# Results for crystals of two elements: maximum atomic spin moments

The table lists maximum atomic spin moments for 9 crystals of two elements, calculated with HSEsol in VASP. Structures used in these calculations had been relaxed with r2SCAN. The mean atomic mass follows from the chemical formula and is therefore not an output of the calculations.

```
crystal           max. spin moment of an atom (μB)  mean atomic mass (u)
MnO (rock salt)                                4.6                 35.47
CrF2 (P2_1/c)                                  3.8                 30.00
Cr5Te8 (C2/m)                                  3.5                 98.52
VCl (rock salt)                                3.2                 43.20
FeTe (NiAs type)                               3.2                 91.72
CoO (rock salt)                                2.7                 37.47
NiO (rock salt)                                1.7                 37.35
VO2 (rutile)                                   1.0                 27.65
TiAu (CsCl type)                               1.0                122.42
```

The values of maximum atomic spin moment and mean atomic mass in the table are not related in a clear way.